**Maximum zone-centre phonon frequency without LO shift and density of crystals that contain oxygen**

SIESTA calculations with revPBE supplied the maximum zone-centre phonon frequency without LO shift and density of the 10 crystals that contain oxygen tabulated below.

<table>
<tr><th>crystal</th><th>structure</th><th>max. phonon at Γ, no LO shift (cm⁻¹)</th><th>density (g/cm³)</th></tr>
<tr><td>WO3</td><td>Cmcm</td><td>976.6</td><td>6.6</td></tr>
<tr><td>KLiTa2O6</td><td>R3</td><td>909.8</td><td>6.4</td></tr>
<tr><td>HfNb2O6</td><td>C222</td><td>865.1</td><td>3.5</td></tr>
<tr><td>HfSnO4</td><td>Cmmm</td><td>723.5</td><td>7.7</td></tr>
<tr><td>ScAlCu2O4</td><td>P-3m1</td><td>722.8</td><td>4.6</td></tr>
<tr><td>TaIrO4</td><td>Cmmm</td><td>711.2</td><td>10.4</td></tr>
<tr><td>Ba2TiPbO6</td><td>P4/mmm</td><td>647.3</td><td>6.9</td></tr>
<tr><td>Ga2O3</td><td>R-3c</td><td>628.8</td><td>6.0</td></tr>
<tr><td>Ca3SnO</td><td>Pm-3m</td><td>275.4</td><td>3.6</td></tr>
<tr><td>Ca3PbO</td><td>Pm-3m</td><td>263.5</td><td>4.8</td></tr>
</table>

TaIrO4 shows the highest density in the table (10.4 g/cm³), while HfNb2O6 shows the lowest (3.5 g/cm³). Sorting the table by maximum zone-centre phonon frequency without LO shift does not bring the densities into any clear order. Similar maximum zone-centre phonon frequency without LO shift does not imply similar density: ScAlCu2O4 (722.8 cm⁻¹, 4.6 g/cm³) and TaIrO4 (711.2 cm⁻¹, 10.4 g/cm³) show this.